Results for crystals that contain copper: mean nearest-neighbour distance and density of states near the Fermi level

The table below lists the mean nearest-neighbour distance and density of states near the Fermi level I have calculated so far for 14 crystals that contain copper, using PW91 in SIESTA.

| crystal | mean nearest-neighbour distance (Å) | DOS within 0.2 eV of the Fermi level (states/eV per atom) |
|---|---|---|
| Ni2CuIr (Pmmm) | 2.57 | 1.5 |
| TiCu (P4/mmm) | 2.72 | 1.3 |
| Ba2CuSe3 (P-6) | 2.64 | 0.9 |
| Co3Cu3Sn2 (R-3m) | 2.54 | 0.7 |
| TiCu (P4/nmm) | 2.60 | 0.6 |
| CuO (P4_2/mmc) | 1.96 | 0.6 |
| Ni3Cu3Sn2 (R-3m) | 2.60 | 0.4 |
| CaCu5 (P6/mmm) | 2.58 | 0.4 |
| Cu3Pd3Sn2 (R-3m) | 2.69 | 0.3 |
| AlCu (NiAs type) | 2.62 | 0.3 |
| GaCu3 (P6_3/mmc) | 2.60 | 0.3 |
| Al3CoCu (P3m1) | 2.44 | 0.3 |
| InCu2 (P6_3/mmc) | 2.61 | 0.2 |
| Al3NiCu (P3m1) | 2.45 | 0.2 |

The values of mean nearest-neighbour distance do not follow the density of states near the Fermi level in any obvious way. I find the largest mean nearest-neighbour distance for TiCu (P4/mmm), at 2.72 Å, and the smallest mean nearest-neighbour distance for CuO, at 1.96 Å.